### On the mean nearest-neighbour distance, lattice parameter b, density of states near the Fermi level and lattice parameter c of crystals of space group F222

Calculated values of the mean nearest-neighbour distance, lattice parameter b, density of states near the Fermi level and lattice parameter c are given below for 6 crystals of space group F222. They were obtained with PW91, using SIESTA 5.4.2.

| crystal | mean nearest-neighbour distance (Å) | b (Å) | DOS within 0.2 eV of the Fermi level (states/eV per atom) | c (Å) |
|---|---|---|---|---|
| TiVSi4 | 2.5093 | 8.16 | 0.3 | 8.483 |
| TiWSi4 | 2.5214 | 8.34 | 0.3 | 8.583 |
| TiTaSi4 | 2.5556 | 8.35 | 0.3 | 8.653 |
| TiNbSi4 | 2.5600 | 8.36 | 0.3 | 8.664 |
| HfTiSi4 | 2.6021 | 8.50 | 0.3 | 8.774 |
| ScTaIn2As2 | 2.8381 | 9.30 | 0.5 | 9.477 |

Sorting by the lattice parameter c and sorting by the mean nearest-neighbour distance yield the same order of the crystals in every position.